# On the mean nearest-neighbour distance, lattice parameter c and density of crystals of space group Amm2 that contain sulfur

Calculations with PBE+D3 in CP2K provide the mean nearest-neighbour distance, lattice parameter c and density of 8 crystals of space group Amm2 that contain sulfur, which are set out in the table below.

| crystal | mean nearest-neighbour distance (Å) | c (Å) | density (g/cm³) |
|---|---|---|---|
| Cd4SeS3 | 2.5645 | 11.910 | 4.91 |
| Zn4Te2SeS | 2.4649 | 11.622 | 5.24 |
| Zn2Cd2SeS3 | 2.4178 | 11.543 | 4.75 |
| Zn3CdSeS3 | 2.3904 | 11.193 | 4.61 |
| CuBiS2 | 2.4952 | 12.192 | 6.94 |
| ZnCd3SeS3 | 2.4585 | 11.697 | 4.83 |
| CuPS2 | 2.3616 | 11.326 | 4.19 |
| CuSbS2 | 2.4736 | 11.953 | 5.41 |

Of all the crystals listed, Cd4SeS3 shows the largest mean nearest-neighbour distance (2.5645 Å), while the smallest mean nearest-neighbour distance belongs to CuPS2 (2.3616 Å). The mean nearest-neighbour distance and the lattice parameter c broadly move together in this set, so that crystals with a larger mean nearest-neighbour distance mostly show a larger lattice parameter c as well. An exception can be seen in Cd4SeS3 compared with CuBiS2, since Cd4SeS3 has a larger mean nearest-neighbour distance (2.5645 Å as opposed to 2.4952 Å) but a smaller lattice parameter c (11.910 Å as opposed to 12.192 Å).